Computed volume per atom, density and lattice parameter c across crystals of space group Cm that contain nitrogen

The table below lists volume per atom, density and lattice parameter c for 9 crystals of space group Cm that contain nitrogen, all calculated with PW91 in SIESTA. As a rule, PW91 slightly overestimates volumes and therefore slightly underestimates densities.

```
crystal	volume per atom (Å³)	density (g/cm³)	c (Å)
Zr3Hf3N4	14.4	9.99	5.570
Zr3Hf2TiN4	14.0	8.73	5.511
Zr3HfTi2N4	13.6	7.40	5.451
Ga2InN3	13.3	6.18	6.724
Zr3Ti3N4	13.2	5.96	5.442
TiCrCN	9.4	5.57	5.122
Ti3VC2N2	9.7	5.29	5.210
ZrTi7N4	13.0	5.15	5.027
AlBN2	8.9	3.07	4.918
```

Crystals with a higher density mostly have a larger lattice parameter c as well, though not in every case. An exception shows up with Zr3Hf2TiN4, whose density of 8.73 g/cm³ is higher than that of Ga2InN3 (6.18 g/cm³). Its lattice parameter c, 5.511 Å, is nonetheless smaller than the 6.724 Å of Ga2InN3.